## Computed maximum gap near the Fermi level and defect formation energy for hydrogen interstitials

Below are 9 hydrogen interstitials with their maximum gap near the Fermi level and defect formation energy. All values were calculated with LDA using GPAW.

```json
[
  {"crystal": "Si3N4", "crystal structure": "I-43d", "defect": "H interstitial, cell of 29 atoms", "max. gap near the Fermi level (eV)": 3.89, "defect formation energy (eV)": 2.744},
  {"crystal": "GeO2", "crystal structure": "P4_2/mnm", "defect": "H interstitial, cell of 25 atoms", "max. gap near the Fermi level (eV)": 1.96, "defect formation energy (eV)": 1.531},
  {"crystal": "TaSbO5", "crystal structure": "Pm", "defect": "H interstitial, cell of 29 atoms", "max. gap near the Fermi level (eV)": 0.77, "defect formation energy (eV)": 2.236},
  {"crystal": "SiGe4", "crystal structure": "C2/m", "defect": "H interstitial, cell of 31 atoms", "max. gap near the Fermi level (eV)": 0.26, "defect formation energy (eV)": 1.145},
  {"crystal": "KMgSb", "crystal structure": "P4/nmm", "defect": "H interstitial, cell of 25 atoms", "max. gap near the Fermi level (eV)": 1.05, "defect formation energy (eV)": 1.354},
  {"crystal": "Si5SnC6", "crystal structure": "P3m1", "defect": "H interstitial, cell of 49 atoms", "max. gap near the Fermi level (eV)": 0.74, "defect formation energy (eV)": 1.643},
  {"crystal": "SrAu2Se4", "crystal structure": "I4_1/a", "defect": "H interstitial, cell of 29 atoms", "max. gap near the Fermi level (eV)": 0.32, "defect formation energy (eV)": 0.437},
  {"crystal": "TiC", "crystal structure": "zinc blende", "defect": "H interstitial, cell of 33 atoms", "max. gap near the Fermi level (eV)": 0.27, "defect formation energy (eV)": -0.535},
  {"crystal": "Si7SnC8", "crystal structure": "F-43m", "defect": "H interstitial, cell of 33 atoms", "max. gap near the Fermi level (eV)": 1.15, "defect formation energy (eV)": 2.390}
]
```

In most cases, the crystals with a higher defect formation energy also show a larger maximum gap near the Fermi level. Compare the H interstitial in TaSbO5 with the H interstitial in GeO2. Although the defect formation energy of the H interstitial in TaSbO5 is higher (2.236 eV against 1.531 eV), its maximum gap near the Fermi level is smaller, at 0.77 eV against 1.96 eV. All defects here are neutral. Their energies refer to atoms exchanged with the pure elements.